# Calculated effective electron mass and band gap of crystals of four elements

Listed here are the effective electron mass and band gap of 7 crystals of four elements, as obtained from TPSS calculations run in VASP. All structures come from a preceding relaxation carried out with PBEsol.

```
crystal            electron mass (mₑ)  band gap (eV)
Y3BiS2O4 (Amm2)                 1.030           2.44
YSc2AlO6 (P-6m2)                0.633           3.78
Ba2SrZr3O9 (Cmmm)               0.490           3.38
Lu2AlBiO6 (I4/m)                0.485           1.20
Si2SnPbO8 (Pm)                  0.286           0.96
Mg2SiSnN4 (I-4)                 0.249           2.14
Zn10TeSe8S (Cm)                 0.115           1.19
```

No crystal in the table exceeds the band gap of YSc2AlO6, which is 3.78 eV, and none falls below that of Si2SnPbO8, which is 0.96 eV. As a rule, the effective electron mass is larger where the band gap is larger, though the rule is not strict. Compare YSc2AlO6 with Y3BiS2O4. The band gap of YSc2AlO6 is larger (3.78 eV against 2.44 eV), while its effective electron mass is smaller (0.633 mₑ against 1.030 mₑ), contrary to the tendency. With a band gap of 1.20 eV for Lu2AlBiO6 and 1.19 eV for Zn10TeSe8S, the two are almost equal in band gap. Their effective electron mass, however, differs clearly: 0.485 mₑ against 0.115 mₑ.